# The net spin moments per atom of crystals of space group Cmcm

For 6 crystals of space group Cmcm, we calculated the net spin moments per atom with LDA in FLEUR MaX-R8.1, and the results are listed in the table. The structures used here had already been relaxed with another method, PBEsol. One column is not a result of the calculations at all: the mean atomic mass is given by the formula.

| crystal | mean atomic mass (u) | net moment per atom (μB) |
|---|---|---|
| VSe | 64.96 | 0.00 |
| Ni | 58.69 | 0.61 |
| EuRh2SiAs | 92.16 | 1.37 |
| MnTe | 91.27 | 0.00 |
| CePt | 167.60 | 0.18 |
| FeB | 33.33 | 0.51 |

A similar mean atomic mass does not mean a similar net spin moment per atom. For EuRh2SiAs the values are 92.16 u and 1.37 μB, for MnTe they are 91.27 u and 0.00 μB. For this set of crystals, mean atomic mass and net spin moment per atom appear to be unrelated.